This table gives substitution energy, distance to the site's neighbours and density of states near the Fermi level for 6 point defects in crystals that contain niobium. The values are not measured. They were calculated with HSE06, using the unnamed code.

| crystal | crystal structure | defect | substitution energy (eV) | mean distance to neighbours (Å) | DOS within 0.4 eV of the Fermi level (states/eV per atom) |
|---|---|---|---|---|---|
| Nb | bcc | Pt-doped, cell of 32 atoms | -2.04 | 2.85 | 1.06 |
| Nb3Te | Pm-3n | Se-doped, cell of 32 atoms | 0.31 | 2.89 | 0.40 |
| Nb2C | CdI2 type | Ge-doped, cell of 27 atoms | 4.28 | 2.39 | 0.35 |
| Ta2Nb4C3 | Cm | Mo-doped, cell of 27 atoms | 0.83 | 2.15 | 0.26 |
| TaNb3Al12 | P2/m | Ni-doped, cell of 32 atoms | 0.83 | 2.79 | 0.22 |
| NbN | NiAs type | Pd-doped, cell of 36 atoms | 4.25 | 2.36 | 0.13 |

In general, the distance to the site's neighbours is larger where the density of states near the Fermi level is higher, although there are exceptions. Pt-doped Nb and Se-doped Nb3Te do not follow this tendency. Pt-doped Nb has the higher density of states near the Fermi level (1.06 states/eV per atom against 0.40 states/eV per atom), but its distance to the site's neighbours is smaller (2.85 Å against 2.89 Å). Among these crystals, the density of states near the Fermi level ranges from 0.13 states/eV per atom for Pd-doped NbN to 1.06 states/eV per atom for Pt-doped Nb.

The defects are neutral, and their energies are for atoms exchanged with the pure elements.